### Change in volume per atom and distance to the site's neighbours of point defects in crystals that contain oxygen

All values in the table are calculated. They cover the change in volume per atom and distance to the site's neighbours of 9 point defects in crystals that contain oxygen and come from MACE-MPA-0 runs in MACE.

| crystal | crystal structure | defect | change in volume (%) | mean distance to neighbours (Å) |
|---|---|---|---|---|
| BaLi2MgP2O8 | P-3 | Si-doped, cell of 42 atoms | 1.060 | 1.65 |
| ZnAl2O4 | spinel | 25% Si | -2.047 | 1.84 |
| SrTiO3 | I4/mcm | 4.17% N | 0.415 | 1.90 |
| Ba2ZrSnO6 | Fm-3m | Sb-doped, cell of 40 atoms | -0.155 | 2.04 |
| Ir3WO8 | Cmmm | P-doped, cell of 24 atoms | 4.067 | 2.11 |
| Li2TaNbO6 | R3 | Ni-doped, cell of 40 atoms | 0.624 | 2.12 |
| BaSrTi2O6 | R3m | 8.33% F | -0.030 | 2.21 |
| ScInO3 | R32 | Hg-doped, cell of 40 atoms | 1.285 | 2.42 |
| Ca3SnO | Pm-3m | 12.5% Bi | 0.401 | 3.50 |

The change in volume per atom and the distance to the site's neighbours do not appear to be related here in any clear way. At the top end, P-doped Ir3WO8 reaches a change in volume per atom of 4.067 %, and at the bottom end ZnAl2O4 with 25% Si has -2.047 %.